Computed band gap, effective hole mass and effective electron mass for a set of crystals that contain oxygen

We calculated the band gap, effective hole mass and effective electron mass of 14 crystals that contain oxygen with PBE, using CP2K, and the results are collected in the following table. These calculations were performed on structures relaxed earlier with r2SCAN.

\begin{tabular}{lrrr}
\hline
crystal & band gap (eV) & hole mass (mₑ) & electron mass (mₑ) \\
\hline
LiTiSnBiO6 (R3) & 2.14 & 2.13 & 4.15 \\
SrZrAl2O6 (I-42m) & 2.87 & 1.00 & 1.20 \\
ZrTi3O8 (Immm) & 1.91 & 2.30 & 0.98 \\
TaAlO4 (Cmmm) & 1.84 & 1.64 & 0.87 \\
YNbO4 (Cmmm) & 2.26 & 2.26 & 0.85 \\
BaCaZr2O6 (Cmcm) & 3.52 & 2.29 & 0.64 \\
SiGeSnO6 (P1) & 3.14 & 3.52 & 0.48 \\
Mg2SiGeO6 (Cc) & 3.72 & 3.80 & 0.44 \\
Mg2GeSnO6 (Cc) & 2.22 & 4.71 & 0.36 \\
Zr3GeO8 (Pmmm) & 1.29 & 2.14 & 0.35 \\
Mg2GeSnO6 (R3) & 3.26 & 1.93 & 0.31 \\
SiGe3O8 (C2/m) & 2.24 & 1.33 & 0.29 \\
AlGa3O6 (R3) & 3.42 & 1.49 & 0.28 \\
MgZn4O5 (P6\_3mc) & 1.06 & 0.86 & 0.19 \\
\hline
\end{tabular}

In the present data, the effective hole mass gives no reliable indication of the effective electron mass. Although LiTiSnBiO6 and Zr3GeO8 have nearly the same effective hole mass (2.13 mₑ and 2.14 mₑ), their effective electron mass differs markedly (4.15 mₑ and 0.35 mₑ).